Minimum direct gaps of crystals that contain arsenic

We ran G0W0@LDA calculations in ABINIT on 11 crystals that contain arsenic, and the table shows the resulting minimum direct gaps. The crystal structures used here had been relaxed beforehand with PBEsol. Unlike the other columns, the mean atomic mass comes straight from the formula rather than from the calculations.

```
crystal      structure  mean atomic mass (u)  minimum direct gap (eV)
NaMgAs          P4/nmm                 40.74                      1.6
Al3Sb2As          P3m1                 66.56                      0.8
CaMg2As2         P-3m1                 47.71                      2.3
B2SbAs           P-4m2                 54.58                      1.5
KSr2AsCl2        P-6m2                 60.03                      0.9
BAs           wurtzite                 42.87                      2.8
KSr2AsI2         P-6m2                 90.51                      1.6
BAs        zinc blende                 42.87                      4.2
Al2GaAs2P         P3m1                 50.75                      2.0
Al2AsP           P-4m2                 39.96                      2.1
CsSr2AsI2        P-6m2                106.15                      1.1
```

The largest minimum direct gap in the table belongs to BAs (zinc blende) (4.2 eV), and the smallest to Al3Sb2As (0.8 eV). As a rule of thumb for this table, a larger minimum direct gap goes along with a lower mean atomic mass, though not in every case. CaMg2As2 and NaMgAs break the pattern: CaMg2As2 has the larger minimum direct gap of the two (2.3 eV versus 1.6 eV), and still its mean atomic mass (47.71 u) is higher than that of NaMgAs (40.74 u). If we separate out the 3 crystals that contain boron, their mean minimum direct gap is 2.8 eV, against 1.6 eV for the remainder of the table.